We calculated the band gap and effective electron mass of 6 crystals that contain aluminium with optB88-vdW, using CP2K, and the results are collected in the table. The structures used here were not relaxed with the same method. They had been relaxed earlier with LDA.

```
crystal      structure  band gap (eV)  electron mass (mₑ)
Al2In2SbAs3         Pm          0.515               0.051
Sc3Al2InN6        C2/m          1.395               0.463
GaAlSb2          F-43m          0.406               0.039
Sc3AlIn2N6        C2/m          1.675               0.562
GaAlSb2           Ima2          0.502               0.050
Al2In2As3P          Pm          0.845               0.081
```

The largest effective electron mass in the table belongs to Sc3AlIn2N6, at 0.562 mₑ, and the smallest to GaAlSb2 (F-43m), at 0.039 mₑ. Sorting the crystals by effective electron mass gives exactly the same order as sorting them by band gap, with no exception.